For 6 crystals that contain platinum, the mean nearest-neighbour distance and formation energy were calculated with PBEsol using the unnamed plane-wave code, and the results are given below. The column of mean atomic mass is derived from the formula alone and involves no calculation.

| crystal | mean atomic mass (u) | mean nearest-neighbour distance (Å) | formation energy (eV/atom) |
|---|---|---|---|
| PdPtTeSeS2 (P1) | 95.37 | 2.337 | -0.293 |
| Al2Ni5Pt (I4/mmm) | 67.81 | 2.533 | -0.497 |
| CaPt2P2 (I4/mmm) | 98.44 | 2.491 | -0.810 |
| Cu5Pt3 (P-6m2) | 112.87 | 2.413 | 0.098 |
| Ta8Ni3Pt (I4_122) | 151.56 | 2.547 | -0.299 |
| ScPt (CsCl type) | 120.02 | 2.823 | -1.203 |

Where the formation energy is higher, the mean nearest-neighbour distance is mostly smaller. Compare Ta8Ni3Pt and CaPt2P2: the formation energy is -0.299 eV/atom for Ta8Ni3Pt and -0.810 eV/atom for CaPt2P2, while the mean nearest-neighbour distance is 2.547 Å and 2.491 Å. So the crystal with the higher formation energy here has the larger mean nearest-neighbour distance. Cu5Pt3 has the highest formation energy, 0.098 eV/atom, while ScPt has the lowest, -1.203 eV/atom.